### Data on crystals of four elements: density, formation energy and volume per atom

This table collects calculated density, formation energy and volume per atom for 13 crystals of four elements, obtained with PBEsol as implemented in VASP 6.6.1. No calculation is needed for the mean atomic mass, which is determined by the formula.

\begin{tabular}{lrrrrr}
\hline
crystal & structure & density (g/cm³) & mean atomic mass (u) & formation energy (eV/atom) & volume per atom (Å³) \\
\hline
Zn2Hg2SeS3 & R3m & 6.36 & 88.39 & -0.432 & 23.09 \\
In4As2PN & P-42m & 5.70 & 81.76 & -0.035 & 23.83 \\
NaAlCd2Te4 & I-42m & 4.79 & 98.15 & -0.482 & 34.04 \\
Sc2AlGaN4 & I4/mmm & 4.94 & 30.33 & -1.344 & 10.20 \\
PdRu5SiGe2 & Amm2 & 10.37 & 87.23 & -0.148 & 13.96 \\
Hf3V3Al6C10 & P-3m1 & 6.78 & 44.10 & -0.399 & 10.80 \\
ZrHfTa2W2 & Pmma & 14.76 & 166.55 & -0.069 & 18.73 \\
Sc3GaIn3N7 & R3m & 6.66 & 46.22 & -0.832 & 11.53 \\
YSc3AlN5 & R3m & 4.75 & 32.08 & -1.817 & 11.22 \\
Sc2GaPt8Sb & R3m & 14.68 & 153.50 & -0.593 & 17.36 \\
LaZn3SiPb & P6\_3/mmc & 7.69 & 95.06 & -0.044 & 20.52 \\
KNbCuN2 & P-4m2 & 4.43 & 44.71 & -0.358 & 16.75 \\
Cr2Hg4As3I3 & Pm & 6.95 & 125.98 & 0.026 & 30.09 \\
\hline
\end{tabular}

There is a tendency for the mean atomic mass to be higher where the density is higher. For Hf3V3Al6C10 and NaAlCd2Te4, the tendency is reversed. Although Hf3V3Al6C10 has the higher density (6.78 g/cm³ against 4.79 g/cm³), its mean atomic mass of 44.10 u is lower than that of NaAlCd2Te4, 98.15 u. More room per atom explains the result: NaAlCd2Te4 has 34.04 Å³ per atom and Hf3V3Al6C10 only 10.80 Å³, so NaAlCd2Te4 is the less dense crystal despite its heavier atoms. A close match in density does not mean a close match in mean atomic mass: NaAlCd2Te4 and YSc3AlN5 have 4.79 g/cm³ and 4.75 g/cm³, but 98.15 u and 32.08 u. Of all entries, ZrHfTa2W2 has the highest density (14.76 g/cm³) and KNbCuN2 the lowest (4.43 g/cm³). A calculated result does not mean that a crystal can be made. Some entries here exist only on paper.